Table of density and volume per atom for crystals of space group P4/m

What follows are calculated density and volume per atom for 9 crystals of space group P4/m. I did the calculations in VASP at the PBEsol level.

```
crystal,density (g/cm³),volume per atom (Å³)
TaNbAg2O6,8.12,11.977
Ga4In3AgS8,4.74,21.643
Al5PtRh4,9.20,13.381
Ta2Ga3,11.96,15.858
Hf5NbB4,12.30,13.881
Sr4Zr2HfTiO12,5.99,13.181
Cs2GeSnBr6,4.37,35.557
Al5NiRh4,7.80,12.891
Sr4Ta2AlGaO12,6.88,12.077
```

There is no pattern I can make out linking volume per atom to density for these crystals. To get the density, I divide the mean atomic mass by the volume per atom. Taking mass in u and volume in Å³, the factor 1.6605 converts the result to g/cm³. I find almost equal volumes per atom for Al5PtRh4 and Sr4Zr2HfTiO12, 13.381 Å³ and 13.181 Å³, yet the density is 9.20 g/cm³ for one and 5.99 g/cm³ for the other. Cs2GeSnBr6 comes out on top in volume per atom at 35.557 Å³, while TaNbAg2O6 sits at the bottom with 11.977 Å³.